**Calculated density and maximum zone-centre phonon frequency without LO shift across crystals of space group Pnma**

The table below lists the density and maximum zone-centre phonon frequency without LO shift of 13 crystals of space group Pnma, all calculated with SevenNet-l3i5 in SevenNet 0.13.0.

```
crystal  density (g/cm³)  max. phonon at Γ, no LO shift (cm⁻¹)
HfSO5              4.295                               1147.10
CoSi               6.227                                417.80
RuSi               7.741                                406.91
HfSeO5             4.552                                966.22
CuAsO              5.753                                578.69
CoReP             12.785                                430.99
NbReP             11.530                                377.85
LaCrO3             6.449                                701.41
Li2HIO             2.644                               3546.77
LuCrO3             8.332                                670.02
YCrO3              5.486                                666.69
MgGeO3             5.040                                708.81
Al2SnO5            4.331                                951.02
```

The table shows an opposing tendency: a higher maximum zone-centre phonon frequency without LO shift usually goes with a lower density. With a maximum zone-centre phonon frequency without LO shift of 670.02 cm⁻¹, LuCrO3 outranks CoSi at 417.80 cm⁻¹. Its density, however, comes out higher: 8.332 g/cm³ for LuCrO3 against 6.227 g/cm³ for CoSi. No crystal here has a maximum zone-centre phonon frequency without LO shift above that of Li2HIO, 3546.77 cm⁻¹, and none falls below that of NbReP, 377.85 cm⁻¹.